## Results for point defects in crystals that contain carbon: change in volume per atom and distance to the site's neighbours

The table below lists the change in volume per atom and distance to the site's neighbours of 10 point defects in crystals that contain carbon. All values were calculated with MACE-MPA-0 in MACE 0.3.16.

```
crystal    crystal structure                      defect  change in volume (%)  mean distance to neighbours (Å)
Nb2CN                  P-6m2   B-doped, cell of 48 atoms                   0.4                             2.29
TaCrC2                  R-3m                    14.3% Mn                   0.8                             2.12
TaNbC2                 P-6m2   W-doped, cell of 32 atoms                  -0.3                             2.12
AlW3C2              P6_3/mmc                      25% In                   1.8                             2.99
CrWCN                   Pmm2                     12.5% V                   0.5                             2.12
Zr3Hf2CN4               R-3m                    16.7% Ta                  -1.2                             2.23
Ti7CN6                  R-3m                     5.56% O                   0.4                             2.23
Si3Ge2C                   Cm                       25% B                   1.0                             2.03
HfTi3C2N2               Pmmm                     12.5% O                   0.2                             2.27
SiC              zinc blende  As-doped, cell of 54 atoms                   3.0                             2.23
```

In the present set, the distance to the site's neighbours offers no clear indication of the change in volume per atom.